The table covers 10 crystals that contain selenium. Its columns give the density and mean nearest-neighbour distance, as calculated with PET-OMat-S in UPET 0.3.1. The mean atomic mass is not a calculated result. It follows from the chemical formula.

| crystal | structure | density (g/cm³) | mean nearest-neighbour distance (Å) | mean atomic mass (u) |
|---|---|---|---|---|
| NaLi2AgSe2 | P-4m2 | 3.886 | 2.750 | 50.45 |
| CaZn3SeS3 | P3m1 | 3.622 | 2.406 | 51.42 |
| Zn4SeS3 | Cmmm | 5.214 | 2.570 | 54.58 |
| Al2Se3 | R3 | 3.754 | 2.373 | 58.18 |
| Zn4CdSe4S | Imm2 | 4.976 | 2.476 | 72.19 |
| CoSe2 | Pnnm | 6.934 | 2.407 | 72.29 |
| KNbSe3 | cubic perovskite | 4.516 | 2.782 | 73.78 |
| ZrZnCu2Se4 | Ama2 | 5.708 | 2.438 | 74.95 |
| Cd3TeSe2 | P-3m1 | 6.791 | 2.914 | 103.80 |
| Ag2HgGeTe3Se | Cm | 6.210 | 2.630 | 118.84 |

CoSe2 has the highest density in the table (6.934 g/cm³). The lowest belongs to CaZn3SeS3 (3.622 g/cm³). Crystals with a higher mean atomic mass mostly have a higher density as well. The tendency does not hold for KNbSe3 and Zn4SeS3. The mean atomic mass of KNbSe3 is higher: 73.78 u against 54.58 u. But its density is lower: 4.516 g/cm³ against 5.214 g/cm³. The density of KNbSe3 is below that of Zn4SeS3, even though KNbSe3 has the heavier atoms. This follows from the volume per atom. For KNbSe3 it is 27.13 Å³, and for Zn4SeS3 it is 17.38 Å³. The larger volume more than makes up for the higher mass. ZrZnCu2Se4 and CoSe2 likewise depart from the pattern. Although ZrZnCu2Se4 has a higher mean atomic mass (74.95 u versus 72.29 u), its density is lower (5.708 g/cm³ versus 6.934 g/cm³). Density equals mean atomic mass divided by volume per atom. The mean atomic mass of ZrZnCu2Se4 is larger than that of CoSe2. Its volume per atom is also larger, 21.80 Å³ against 17.31 Å³. The volume wins, and ZrZnCu2Se4 is the less dense crystal. Zn4CdSe4S and CoSe2 show how the density can differ at a similar mean atomic mass. The mean atomic mass is 72.19 u and 72.29 u. The density is 4.976 g/cm³ and 6.934 g/cm³.